Table of formation energy, mean nearest-neighbour distance and density for crystals that contain antimony

Below are PBEsol values of formation energy, mean nearest-neighbour distance and density for 12 crystals that contain antimony, all calculated with VASP.

\begin{tabular}{lrrrr}
\hline
crystal & structure & formation energy (eV/atom) & mean nearest-neighbour distance (Å) & density (g/cm³) \\
\hline
Y8BiSb3S6 & P-6m2 & -1.5389 & 2.7872 & 5.120 \\
K2TiSb2S6 & P-3 & -0.9072 & 2.6093 & 3.372 \\
EuAuSb & P6\_3/mmc & -0.8955 & 2.9138 & 10.335 \\
LuSbP & C2 & -0.7669 & 2.6946 & 8.293 \\
Ca3In2Sb4 & Pnnm & -0.6582 & 2.9524 & 5.160 \\
AlGa7Sb3As5 & Pm & -0.2277 & 2.4852 & 5.246 \\
Ni12Sn3Sb & Pmm2 & -0.2230 & 2.5300 & 9.879 \\
Al3Ga5Sb6As2 & Pm & -0.1429 & 2.5666 & 4.983 \\
Ga5Sb2AsN2 & C2 & -0.1219 & 2.1600 & 6.061 \\
Al3Sb3As4N2 & P3m1 & 0.0576 & 2.3291 & 4.799 \\
Cu3SbP & Pmm2 & 0.0642 & 2.3676 & 6.909 \\
GaSb2As3 & I-4m2 & 0.1635 & 2.6035 & 5.337 \\
\hline
\end{tabular}

The table shows no clear relation between formation energy and density. K2TiSb2S6 sits at the bottom of the density range with 3.372 g/cm³, and EuAuSb at the top with 10.335 g/cm³. For K2TiSb2S6 and EuAuSb, the formation energy is almost the same, -0.9072 eV/atom and -0.8955 eV/atom, whereas the density is clearly different, 3.372 g/cm³ and 10.335 g/cm³.